### Computed density, formation energy, shear modulus and minimum optical phonon frequency for crystals of space group Pm

We calculate the density, formation energy, shear modulus and minimum optical phonon frequency of 18 crystals of space group Pm with PET-MAD-S 1.6, using UPET, and collect the values in the table below.

```json
[
  {"crystal": "Al3Ga3Au2Ir2", "density (g/cm³)": 10.7, "formation energy (eV/atom)": -0.539, "shear modulus (GPa)": 55, "min. optical phonon at Γ (cm⁻¹)": 58.5},
  {"crystal": "Ta4Nb4As3P5", "density (g/cm³)": 9.3, "formation energy (eV/atom)": -0.931, "shear modulus (GPa)": 99, "min. optical phonon at Γ (cm⁻¹)": 67.1},
  {"crystal": "LiAg5Sn2", "density (g/cm³)": 8.8, "formation energy (eV/atom)": -0.072, "shear modulus (GPa)": 23, "min. optical phonon at Γ (cm⁻¹)": 63.0},
  {"crystal": "NbMo3As4", "density (g/cm³)": 8.4, "formation energy (eV/atom)": -0.383, "shear modulus (GPa)": 75, "min. optical phonon at Γ (cm⁻¹)": 111.9},
  {"crystal": "GeSnPb3C3", "density (g/cm³)": 8.3, "formation energy (eV/atom)": 1.130, "shear modulus (GPa)": 34, "min. optical phonon at Γ (cm⁻¹)": 38.6},
  {"crystal": "Hf2Ti2Si3Ge", "density (g/cm³)": 7.8, "formation energy (eV/atom)": -0.770, "shear modulus (GPa)": 87, "min. optical phonon at Γ (cm⁻¹)": 119.0},
  {"crystal": "NbAl3Cu3Mo", "density (g/cm³)": 6.7, "formation energy (eV/atom)": -0.044, "shear modulus (GPa)": 65, "min. optical phonon at Γ (cm⁻¹)": 81.8},
  {"crystal": "Si2PbN4", "density (g/cm³)": 6.1, "formation energy (eV/atom)": -0.280, "shear modulus (GPa)": 73, "min. optical phonon at Γ (cm⁻¹)": 56.0},
  {"crystal": "Ge5C3", "density (g/cm³)": 5.8, "formation energy (eV/atom)": 0.569, "shear modulus (GPa)": 89, "min. optical phonon at Γ (cm⁻¹)": 100.2},
  {"crystal": "Zr2TiPdSi4", "density (g/cm³)": 5.6, "formation energy (eV/atom)": -0.665, "shear modulus (GPa)": 54, "min. optical phonon at Γ (cm⁻¹)": 78.3},
  {"crystal": "Ge5SnN8", "density (g/cm³)": 5.4, "formation energy (eV/atom)": -0.085, "shear modulus (GPa)": 67, "min. optical phonon at Γ (cm⁻¹)": 83.8},
  {"crystal": "GaAs2N3", "density (g/cm³)": 5.1, "formation energy (eV/atom)": 0.229, "shear modulus (GPa)": 29, "min. optical phonon at Γ (cm⁻¹)": 75.7},
  {"crystal": "Ga2In2SeS3", "density (g/cm³)": 4.7, "formation energy (eV/atom)": -0.669, "shear modulus (GPa)": 21, "min. optical phonon at Γ (cm⁻¹)": 52.9},
  {"crystal": "Cu6MoSnS8", "density (g/cm³)": 4.7, "formation energy (eV/atom)": -0.473, "shear modulus (GPa)": 25, "min. optical phonon at Γ (cm⁻¹)": 55.8},
  {"crystal": "Al3Ga3As5N", "density (g/cm³)": 4.6, "formation energy (eV/atom)": -0.497, "shear modulus (GPa)": 45, "min. optical phonon at Γ (cm⁻¹)": 62.1},
  {"crystal": "Al2Ga2PN3", "density (g/cm³)": 4.3, "formation energy (eV/atom)": -0.821, "shear modulus (GPa)": 87, "min. optical phonon at Γ (cm⁻¹)": 125.2},
  {"crystal": "Al4Ga4SbP7", "density (g/cm³)": 3.5, "formation energy (eV/atom)": -0.560, "shear modulus (GPa)": 45, "min. optical phonon at Γ (cm⁻¹)": 52.7},
  {"crystal": "Sc2Br3Cl3", "density (g/cm³)": 2.9, "formation energy (eV/atom)": -2.190, "shear modulus (GPa)": 9, "min. optical phonon at Γ (cm⁻¹)": 43.8}
]
```

Crystals with a higher minimum optical phonon frequency mostly have a higher shear modulus as well. The tendency does not hold between GaAs2N3 and Si2PbN4: the minimum optical phonon frequency is 75.7 cm⁻¹ for GaAs2N3 and 56.0 cm⁻¹ for Si2PbN4, but the shear modulus is 29 GPa for GaAs2N3 and 73 GPa for Si2PbN4, so GaAs2N3 has the lower shear modulus. The minimum optical phonon frequency ranges from 38.6 cm⁻¹ for GeSnPb3C3 to 125.2 cm⁻¹ for Al2Ga2PN3.